### Table of mean nearest-neighbour distance and density for crystals of space group Cc

We have now calculated the mean nearest-neighbour distance and density for 9 crystals of space group Cc, using CHGNet 0.3.0 in the chgnet package, and the results are collected in the table. Unlike the other columns, the mean atomic mass comes straight from the formula rather than from the calculations.

```
crystal  mean nearest-neighbour distance (Å)  mean atomic mass (u)  density (g/cm³)
AlB2N3                                 1.510                  15.1            2.734
SiO2                                   1.621                  20.0            2.087
Si5GeN8                                1.750                  23.2            3.516
ZnP2O6                                 1.570                  24.8            2.936
Si3GeC2                                1.980                  30.2            3.791
Ge2N2O                                 1.815                  37.9            4.611
Mg2CdS3                                2.484                  42.9            2.946
Cu2GeS3                                2.272                  49.3            4.367
SiGe                                   2.406                  50.4            3.787
```

None of the other crystals reaches the mean nearest-neighbour distance of Mg2CdS3, which is 2.484 Å, and none goes below that of AlB2N3, which is 1.510 Å. As a rough rule here, the higher the mean atomic mass, the larger the mean nearest-neighbour distance. ZnP2O6 and SiO2 go against this. The mean atomic mass of ZnP2O6 is higher (24.8 u versus 20.0 u), but its mean nearest-neighbour distance, 1.570 Å, is smaller than the 1.621 Å of SiO2.